### Results for films with (100) faces, surface energy, mean nearest-neighbour distance and net spin moment per atom

Below are surface energy, mean nearest-neighbour distance and net spin moment per atom for 8 films with (100) faces. Every value comes from PBE calculations done in VASP.

| crystal | crystal structure | film | surface energy (J/m²) | mean nearest-neighbour distance (Å) | net moment per atom (μB) |
|---|---|---|---|---|---|
| TaVO4(100) | Cmmm | 6.6 Å | 0.8 | 1.89 | 0.31 |
| CrMoO4(100) | Cmmm | 9.7 Å | 1.1 | 1.89 | 0.45 |
| YFe2B2(100) | I4/mmm | 5.4 Å | 2.6 | 2.10 | 0.51 |
| CeRuPO(100) | P4/nmm | 8.0 Å | 1.5 | 2.28 | 0.13 |
| Fe4Ni(100) | C2/m | 5.8 Å | 2.7 | 2.41 | 2.36 |
| Ni2Pt(100) | Immm | 4.0 Å | 2.1 | 2.45 | 0.69 |
| FeNi3(100) | Pmmn | 6.1 Å | 2.0 | 2.46 | 1.21 |
| CaMnSi(100) | P4/nmm | 9.8 Å | 1.2 | 2.55 | 0.75 |

Crystals with a larger mean nearest-neighbour distance tend to have a larger net spin moment per atom as well, though not in every case. Compared with CrMoO4(100), CeRuPO(100) has a larger mean nearest-neighbour distance, 2.28 Å against 1.89 Å, and nevertheless a smaller net spin moment per atom, 0.13 μB against 0.45 μB. One more exception: CaMnSi(100) has a larger mean nearest-neighbour distance than Fe4Ni(100) (2.55 Å against 2.41 Å), and yet its net spin moment per atom of 0.75 μB is smaller than Fe4Ni(100)'s 2.36 μB.